## Computed density and mean nearest-neighbour distance for a set of crystals that contain gold

For 6 crystals that contain gold, we report the density and mean nearest-neighbour distance as obtained from calculations with r2SCAN+D3(BJ)-ATM+SOC, run in the unnamed code. The mean atomic mass listed here follows from the formula and is therefore independent of the calculations.

```
crystal         density (g/cm³)  mean atomic mass (u)  mean nearest-neighbour distance (Å)
Au5Sn (R32)              16.938                   184                                2.909
AgAu5 (R32)              17.584                   182                                2.868
Au5Pd (R32)              17.980                   182                                2.841
AgAu3 (Cmmm)             16.936                   175                                2.892
CuAu3 (Cmmm)             17.009                   164                                2.791
YAuGe (P6_3mc)            9.635                   120                                2.725
```

The mean atomic masses and mean nearest-neighbour distances in the table broadly rise together, so that a crystal with a higher mean atomic mass usually also has a larger mean nearest-neighbour distance. Set against AgAu3, Au5Pd breaks the pattern: with 182 u its mean atomic mass is higher than the 175 u of AgAu3, but with 2.841 Å its mean nearest-neighbour distance is smaller than the 2.892 Å of AgAu3. The mean nearest-neighbour distance is largest for Au5Sn, with 2.909 Å, and smallest for YAuGe, with 2.725 Å.